## Table of ionisation energy, band gap and electron affinity for films with (001) faces

I computed the ionisation energy, band gap and electron affinity of 12 films with (001) faces at the LDA level with VASP, and the table below summarizes the values. The structures used here are those obtained from an earlier relaxation with r2SCAN.

| crystal | crystal structure | film | ionisation energy (eV) | band gap (eV) | electron affinity (eV) |
|---|---|---|---|---|---|
| AgCl(001) | – | 11 Å, Ag at the surface | 5.86 | 0.862 | 5.0 |
| BaWO4(001) | I4_1/a | 9.4 Å | 7.24 | 4.428 | 2.8 |
| CsI3(001) | Pnma | 15.1 Å | 6.14 | 1.869 | 4.3 |
| GaAs(001) | Pa-3 | 3.5 Å | 5.69 | 1.589 | 4.1 |
| ThGeO4(001) | I4_1/a | 8.6 Å | 7.06 | 3.769 | 3.3 |
| Al4GeO8(001) | C2/m | 7.6 Å | 6.88 | 1.883 | 5.0 |
| RbCl(001) | rock salt | 16.7 Å | 6.24 | 4.502 | 1.7 |
| CsReO4(001) | I4_1/amd | 11.0 Å | 7.68 | 4.141 | 3.5 |
| GeO2(001) | P4_12_12 | 10.8 Å | 8.26 | 2.116 | 6.1 |
| SrS(001) | rock salt | 9.0 Å | 4.75 | 2.384 | 2.4 |
| HfO2(001) | P2_1/c | 7.9 Å | 7.52 | 4.083 | 3.4 |
| CsAgCl2(001) | Cmcm | 11.1 Å | 5.75 | 2.529 | 3.2 |

There is a general tendency for the electron affinity to be smaller when the band gap is larger. This does not hold for CsReO4(001) and SrS(001). Although the band gap of CsReO4(001) is larger (4.141 eV compared with 2.384 eV), its electron affinity of 3.5 eV is larger than the 2.4 eV of SrS(001). I obtain the largest band gap for RbCl(001), with 4.502 eV, and the smallest for AgCl(001), with 0.862 eV.